In this example we computed the density of states near the Fermi level and net spin moment per atom of 13 films with (111) faces. Every calculation used WC and was run in FLEUR. As a first step, done beforehand, the crystal structures had been relaxed with PBE.

\begin{tabular}{lrrrr}
\hline
crystal & crystal structure & film & DOS within 0.2 eV of the Fermi level (states/eV per atom) & net moment per atom (μB) \\
\hline
Ni(111) & fcc & 4.1 Å & 1.96 & 0.701 \\
Ni3Pt(111) & Cu3Au type & 4.2 Å & 1.86 & 0.650 \\
Ti4Ta2Ni3(111) & – & 10 Å, Ta at the surface & 1.81 & 0.196 \\
CoRh(111) & – & 9 Å, Co at the surface & 1.70 & 1.242 \\
Fe2Ag(111) & – & 7 Å, Fe at the surface & 1.69 & 2.104 \\
Ni2Au3(111) & – & 12 Å, Ni at the surface & 1.53 & 0.265 \\
Fe3Pd(111) & Cu3Au type & 8.6 Å & 1.22 & 2.189 \\
Fe(111) & bcc & 9.0 Å & 1.17 & 2.437 \\
MnPt3(111) & Cu3Au type & 11.3 Å & 0.93 & 1.116 \\
FeSi2(111) & fluorite & 15.6 Å & 0.86 & 0.000 \\
FeNi3(111) & Cu3Au type & 8.2 Å & 0.86 & 1.215 \\
Fe3Ge(111) & Cu3Au type & 10.5 Å & 0.62 & 1.666 \\
Co2WSi3(111) & – & 12 Å, W at the surface & 0.54 & 0.000 \\
\hline
\end{tabular}

Among the crystals, 6 contain iron. Their mean net spin moment per atom was 1.602 μB, while the others had a mean net spin moment per atom of 0.596 μB. We also compared the density of states near the Fermi level with the net spin moment per atom, but in this table the two showed no clear relation.